### Computed Fermi velocity and density of states near the Fermi level across crystals of two elements

We report the Fermi velocity and density of states near the Fermi level of 9 crystals of two elements, calculated at the MS2 level with VASP. Before the present calculations, each structure was relaxed with r2SCAN. Mean atomic mass is derived from composition, not from the calculations.

| crystal | structure | mean Fermi velocity (×10⁵ m/s) | mean atomic mass (u) | DOS within 0.2 eV of the Fermi level (states/eV per atom) |
|---|---|---|---|---|
| NbN | wurtzite | 3.21 | 53.5 | 0.272 |
| WB | Cmcm | 6.71 | 97.3 | 0.396 |
| TiAu | P4/nmm | 4.26 | 122.4 | 0.525 |
| TiTe | NiAs type | 2.19 | 87.7 | 0.679 |
| Ag2Mo | Immm | 3.76 | 103.9 | 0.711 |
| IrRe3 | I4/mmm | 5.73 | 187.7 | 0.736 |
| ZrCu | Cmcm | 2.43 | 77.4 | 0.956 |
| MgSc | CsCl type | 3.70 | 34.6 | 1.050 |
| Rh2Ir | Immm | 5.06 | 132.7 | 1.057 |

Where the mean atomic mass is higher, the Fermi velocity is usually higher too. An exception is TiTe, whose mean atomic mass of 87.7 u exceeds that of MgSc (34.6 u), yet whose Fermi velocity (2.19 ×10⁵ m/s) is lower than that of MgSc (3.70 ×10⁵ m/s). Likewise, TiAu shows a higher mean atomic mass than WB (122.4 u versus 97.3 u), while its Fermi velocity (4.26 ×10⁵ m/s) is lower than that of WB (6.71 ×10⁵ m/s). With 6.71 ×10⁵ m/s, the Fermi velocity of WB is the highest in the set. At the other end, TiTe has 2.19 ×10⁵ m/s.